The table below lists the elastic constant C13, volume per atom and elastic constant C11 of 10 crystals of space group P6_3/mmc, all calculated with PET-OMat-S in UPET.

```
crystal,C13 (GPa),volume per atom (Å³),C11 (GPa)
Al,55.42,16.44,121.82
Ir5B4,236.67,11.31,420.53
Nb2BP,125.98,14.32,325.02
Li3P,1.52,14.61,99.23
GaInSe3,32.64,25.88,74.31
WN,201.71,10.30,636.69
TaV2C2,145.81,11.67,378.89
Mg2PtSn,29.41,19.91,154.41
Sc2GaFe3,47.98,14.78,185.46
NaNbSe2,29.79,20.94,128.02
```

A larger volume per atom mostly comes with a lower elastic constant C11. Not every crystal fits. Mg2PtSn has a volume per atom of 19.91 Å³ and Li3P one of 14.61 Å³, so the volume per atom of Mg2PtSn is larger. Yet the elastic constant C11 of Mg2PtSn is higher: 154.41 GPa against 99.23 GPa. Of all the crystals here, GaInSe3 has the largest volume per atom (25.88 Å³) and WN the smallest (10.30 Å³).